**Table of minimum direct gaps: crystals of three elements**

The minimum direct gaps of 9 crystals of three elements were computed with SIESTA 5.4.2, using AM05, and are shown in the following table. The crystal structures had been relaxed with PBE before these calculations. The mean atomic mass in the table is not a result of the calculations. It follows directly from the formula.

| crystal | structure | minimum direct gap (eV) | mean atomic mass (u) |
|---|---|---|---|
| Al2GaP3 | P3m1 | 2.0 | 36 |
| BaCaF4 | R-3m | 6.6 | 42 |
| TaVO5 | Pmn2_1 | 1.8 | 45 |
| NaLiBr2 | P4/mmm | 3.4 | 47 |
| TaNbO5 | Pmc2_1 | 2.5 | 51 |
| Sr2NF | R-3m | 1.6 | 52 |
| HfSiC2 | P3m1 | 1.1 | 58 |
| K2SnTe3 | Cmce | 0.9 | 97 |
| Cs2SnI6 | Fm-3m | 0.2 | 127 |

The largest minimum direct gap in the table belongs to BaCaF4, at 6.6 eV. The smallest belongs to Cs2SnI6, at 0.2 eV. If one sorts the crystals by minimum direct gap, the mean atomic mass mostly moves the other way: a larger minimum direct gap tends to come with a lower mean atomic mass.

The tendency does not hold for NaLiBr2 and Al2GaP3. With 3.4 eV against 2.0 eV, NaLiBr2 has the larger minimum direct gap, but with 47 u against 36 u, its mean atomic mass is higher. TaNbO5 and TaVO5 form a further exception. Of the two, TaNbO5 has the larger minimum direct gap, 2.5 eV versus 1.8 eV for TaVO5. Its mean atomic mass, however, is higher: 51 u for TaNbO5 and 45 u for TaVO5.